In this round I calculated formation energy and maximum atomic spin moment for 14 crystals that contain cobalt using Quantum ESPRESSO with PBE, and I list the values here. I list the mean atomic mass for reference. It comes from the chemical formula, not from the calculations.

```
crystal      structure  mean atomic mass (u)  formation energy (eV/atom)  max. spin moment of an atom (μB)
Co4GeAs          P-6m2                 63.88                      −0.009                              0.53
V6CoCu           P-6m2                 53.52                       0.147                              0.70
CoHgPb4           I422                181.39                       0.246                              1.56
CoCu         NiAs type                 61.24                       0.149                              1.70
Co2Cu2Ag          R-3m                 70.57                       0.166                              1.78
CrFeCoMo3B4         Pm                 49.79                      −0.411                              1.79
CoCuAg2            R3m                 84.55                       0.250                              1.85
Co2HgO3             Cm                 61.08                      −0.535                              2.44
CoO          rock salt                 37.47                      −0.497                              2.55
ZnFeCo4S8        F-43m                 43.82                      −0.460                              2.75
Fe3Co2Rh          Pmma                 64.72                      −0.052                              3.01
Fe2CoPt3Rh2       Pmm2                120.21                      −0.155                              3.16
Fe2CoO4          F-43m                 33.52                      −1.077                              3.47
Mn2Co3Pd3        P-4m2                 75.74                      −0.007                              3.69
```

Broadly, a crystal with a higher formation energy also has a higher mean atomic mass in these results. The trend fails for CoCu and Fe2CoPt3Rh2. CoCu leads in formation energy, 0.149 eV/atom to −0.155 eV/atom, and yet its mean atomic mass of 61.24 u is lower than the 120.21 u of Fe2CoPt3Rh2. I split the table: the mean formation energy is −0.703 eV/atom for the 3 crystals that contain oxygen and −0.012 eV/atom for the remaining ones. Whether all of these crystals can actually be made is not shown by calculations like these, and some of them exist only on paper.